The electron affinity, ionisation energy and minimum direct gap shown below were not measured but calculated, with LAK in VASP, for 17 films that contain cadmium. The geometry of each crystal was taken from a previous relaxation, which used r2SCAN as its method.

| crystal | crystal structure | film | electron affinity (eV) | ionisation energy (eV) | minimum direct gap (eV) |
|---|---|---|---|---|---|
| CdSeO4(100) | Pmn2_1 | 13.1 Å | 5.4 | 8.3 | 3.1 |
| CdS(11-20) | wurtzite | 4.1 Å | 3.7 | 6.5 | 2.8 |
| Be4CdSe2S3(11-20) | R3m | 7.2 Å | 3.1 | 6.4 | 3.2 |
| Cd2SeS(100) | Pmn2_1 | 8.4 Å | 4.1 | 6.2 | 2.1 |
| CdHgSeS(11-20) | P3m1 | 8.5 Å | 4.4 | 6.0 | 1.7 |
| Cd2TeSe(11-20) | P3m1 | 8.9 Å | 3.8 | 5.8 | 2.0 |
| MgCd2Te2Se(010) | Cm | 6.7 Å | 3.5 | 5.8 | 2.3 |
| Cd2TeS(11-20) | R3m | 8.7 Å | 3.9 | 5.8 | 1.9 |
| BeCd4Te3Se2(010) | Cm | 8.6 Å | 3.6 | 5.8 | 2.1 |
| Cd3Te2Se(010) | Imm2 | 6.7 Å | 3.8 | 5.6 | 1.9 |
| HgCdTe2(11-20) | P3m1 | 4.6 Å | 3.4 | 5.5 | 2.1 |
| MgCdSe2(11-20) | R-3m | 7.9 Å | 4.2 | 5.4 | 1.1 |
| Cd4PbS5(010) | C2/m | 7.8 Å | 4.0 | 5.3 | 1.6 |
| Cd2Pb3Se5(010) | C2/m | 12.0 Å | 3.3 | 4.8 | 1.6 |
| CaCd2P2(11-20) | P-3m1 | 8.5 Å | 3.4 | 4.6 | 1.2 |
| CdSb(010) | Pbca | 12.4 Å | 3.8 | 4.6 | 0.9 |
| BaCd2P2(10-11) | P-3m1 | 10.3 Å | 2.2 | 3.9 | 1.7 |

As a rule of thumb for this table, a larger minimum direct gap mostly comes with a higher ionisation energy, even if not every pair of crystals follows it. We should not expect the rule to hold for every pair. For HgCdTe2(11-20) and CdHgSeS(11-20), the minimum direct gap values are 2.1 eV and 1.7 eV, so HgCdTe2(11-20) has the larger one, but the ionisation energy values are 5.5 eV and 6.0 eV, and the ionisation energy of HgCdTe2(11-20) is lower.